## Calculated effective electron mass and band gap of crystals that contain tin

For 9 crystals that contain tin, the table gives the effective electron mass and band gap obtained from GLLB-SC calculations in GPAW. Before these calculations, all structures were relaxed with r2SCAN+D3(BJ).

\begin{tabular}{lrrr}
\hline
crystal & structure & electron mass (mₑ) & band gap (eV) \\
\hline
ZrSn2S6 & C2/m & 0.8 & 1.66 \\
HfSnS4 & P3m1 & 0.6 & 2.29 \\
SnSeS & Pm & 0.6 & 1.51 \\
PtSnSe2S2 & P2/m & 0.6 & 1.17 \\
SnH4N2F2 & C2/m & 0.5 & 5.37 \\
SnBr2F2 & Cmmm & 0.5 & 3.16 \\
ZnSn5O6 & Pmm2 & 0.4 & 0.58 \\
ZnSn3O4 & I4mm & 0.4 & 2.16 \\
SnSeS & Pc & 0.3 & 2.64 \\
\hline
\end{tabular}

Among these crystals, SnH4N2F2 has the largest band gap, at 5.37 eV, while ZnSn5O6 has the smallest, at 0.58 eV. For these crystals, knowing the band gap says little about the effective electron mass.